Computed values of maximum shift of a host atom, outward shift of the neighbours and maximum gap near the Fermi level for point defects in crystals that contain zirconium

Calculations with PBE in CP2K 2026.2 gave the maximum shift of a host atom, outward shift of the neighbours and maximum gap near the Fermi level of 6 point defects in crystals that contain zirconium, which are collected in this table.

| crystal | crystal structure | defect | max. shift of a host atom (Å) | mean outward shift of neighbours (Å) | max. gap near the Fermi level (eV) |
|---|---|---|---|---|---|
| ZrTi2Pb3O9 | Pmm2 | Pb vacancy (site 1 of 2), cell of 29 atoms | 0.7 | 0.1 | 1.623 |
| ZrTiPb2O6 | Imm2 | Zr-on-Ti antisite, cell of 40 atoms | 0.1 | 0.1 | 2.603 |
| BaZr2PbO6 | Amm2 | O vacancy (6-fold site), cell of 29 atoms | 0.2 | 0.0 | 2.638 |
| ZrHfO4 | I4_1/a | Zr-on-Hf antisite, cell of 24 atoms | 0.0 | 0.0 | 4.227 |
| ZrHf3O8 | P2/m | Zr-on-Hf antisite (site 1 of 2), cell of 24 atoms | 0.0 | 0.0 | 3.687 |
| Zr2HfTiO8 | I-4 | O vacancy (3-fold site), cell of 23 atoms | 0.2 | 0.0 | 2.226 |

No crystal in the table had a maximum gap near the Fermi level above that of the Zr-on-Hf antisite in ZrHfO4, which was 4.227 eV, or below that of the Pb vacancy in ZrTi2Pb3O9, which was 1.623 eV. Where the maximum gap near the Fermi level was larger, the maximum shift of a host atom was usually smaller. The O vacancy in BaZr2PbO6 and the Zr-on-Ti antisite in ZrTiPb2O6 went against this. With a maximum gap near the Fermi level of 2.638 eV, the O vacancy in BaZr2PbO6 exceeded the Zr-on-Ti antisite in ZrTiPb2O6, at 2.603 eV, yet the maximum shift of a host atom of the O vacancy in BaZr2PbO6 was 0.2 Å and thus larger than the 0.1 Å of the Zr-on-Ti antisite in ZrTiPb2O6. Of the crystals in the table, 3 contain titanium. Their maximum gap near the Fermi level averaged 2.151 eV, whereas the others averaged 3.517 eV.